### Calculated values: density of states near the Fermi level, work function and mean nearest-neighbour distance of films with (10-10) faces that contain molybdenum

Calculation setup: PBE, code GPAW. The table gives density of states near the Fermi level, work function and mean nearest-neighbour distance for 6 films with (10-10) faces that contain molybdenum.

```
crystal         crystal structure                     film  DOS within 0.2 eV of the Fermi level (states/eV per atom)  work function (eV)  mean nearest-neighbour distance (Å)
Al5Mo(10-10)               P6_322                   12.8 Å                                                        0.4                 4.0                                2.700
MoC(10-10)              NiAs type                   12.6 Å                                                        0.4                 4.4                                2.158
Mo4PC3(10-10)                   –   10 Å, P at the surface                                                        0.5                 5.0                                2.176
Mo4AsC3(10-10)                  –  10 Å, As at the surface                                                        0.6                 4.9                                2.189
TiMoC2(10-10)                R-3m                    3.5 Å                                                        0.6                 3.9                                2.043
Ti9Mo2(10-10)                   –  14 Å, Mo at the surface                                                        1.3                 4.3                                2.589
```

Density of states near the Fermi level and work function show no clear relation in this table.